Here are 11 point defects in crystals that contain oxygen with their outward shift of the neighbours and maximum shift of a host atom. Every value comes from a rigid-ion Morse calculation in LAMMPS.

```
crystal   crystal structure                                                                                        defect  mean outward shift of neighbours (Å)  max. shift of a host atom (Å)
MgNi4O5                R-3m                                             Mg-on-Ni antisite (site 2 of 2), cell of 40 atoms                                  0.01                          0.009
ZrTi3O8                Cmmm                                             Zr-on-Ti antisite (site 2 of 2), cell of 24 atoms                                  0.09                          0.100
ZrTiO4                 Pnc2                                                           Ti-on-Zr antisite, cell of 24 atoms                                 -0.09                          0.148
Mg3Zn2O5             I4/mmm                                             Zn-on-Mg antisite (site 2 of 2), cell of 50 atoms                                 -0.01                          0.016
MgZnO2                 P3m1                                             Mg-on-Zn antisite (site 1 of 2), cell of 32 atoms                                  0.02                          0.021
SiGe3O8                Immm                                             Si-on-Ge antisite (site 2 of 2), cell of 36 atoms                                 -0.04                          0.046
GeSn3O8                C2/m                                             Ge-on-Sn antisite (site 1 of 2), cell of 36 atoms                                 -0.11                          0.134
Mg2ZnO3               P-3m1                 Mg-on-Zn antisite, +1.2% biaxial strain in the (0001) plane, cell of 24 atoms                                  0.01                          0.013
Mg3ZnO4               Pm-3m                                                           Mg-on-Zn antisite, cell of 32 atoms                                  0.02                          0.015
MgZn2O3                P3m1  Mg-on-Zn antisite (site 1 of 2), +0.75% biaxial strain in the (0001) plane, cell of 24 atoms                                  0.02                          0.025
Mn2NiO3               P-3m1                                                           Mn-on-Ni antisite, cell of 48 atoms                                  0.04                          0.043
```

Knowing the maximum shift of a host atom here tells you little about the outward shift of the neighbours. The 6 crystals that contain magnesium have a mean maximum shift of a host atom of 0.017 Å. For the others it is 0.094 Å. The Ti-on-Zr antisite in ZrTiO4 has the largest maximum shift of a host atom in the table, 0.148 Å, while the Mg-on-Ni antisite in MgNi4O5 has the smallest, 0.009 Å.